The table lists the mean nearest-neighbour distance and layer spacing of 7 sheets that contain molybdenum, calculated with optB88-vdW in CP2K.

```
crystal	form	mean nearest-neighbour distance (Å)	layer spacing (Å)
ReMoS4	2 layers	2.406	6.20
MoS2	3 layers	2.433	6.24
Mo2SeS3	2 layers	2.451	6.26
WMoSe4	2 layers	2.560	6.67
MoTeS	parallel, S over a hollow	2.551	6.71
MoTe2	2 layers	2.774	7.23
WMoBr4O4	2 layers	2.063	8.52
```

Within this set, the layer spacing does not follow the mean nearest-neighbour distance in any clear way. The largest mean nearest-neighbour distance in the table belongs to MoTe2, at 2.774 Å. The smallest mean nearest-neighbour distance belongs to WMoBr4O4, at 2.063 Å.